## Crystals that contain tantalum and their calculated volume per atom and density of states near the Fermi level

The table lists the volume per atom and density of states near the Fermi level of 8 crystals that contain tantalum. All values were calculated with rev-vdW-DF2 in VASP 6.6.1.

```
crystal	structure	volume per atom (Å³)	DOS within 0.2 eV of the Fermi level (states/eV per atom)
TaC	rock salt	11.13	0.321
TaNbTe2Se2	P-6m2	24.29	1.073
TaMoTe3S	P3m1	24.25	0.616
TaSnSe4	P-3m1	24.06	0.376
TaNbSi4	P4/mmm	14.73	0.284
TaWSeS3	P3m1	19.27	0.414
TaSi4Ge3C2	R3m	16.12	0.348
TaPtSe4	P2/m	22.58	0.547
```

In most cases, the crystal with the higher density of states near the Fermi level also has the larger volume per atom. TaC and TaNbSi4 form an exception. TaC has the higher density of states near the Fermi level of the two, with 0.321 states/eV per atom against 0.284 states/eV per atom. Its volume per atom, however, is smaller, with 11.13 Å³ against 14.73 Å³.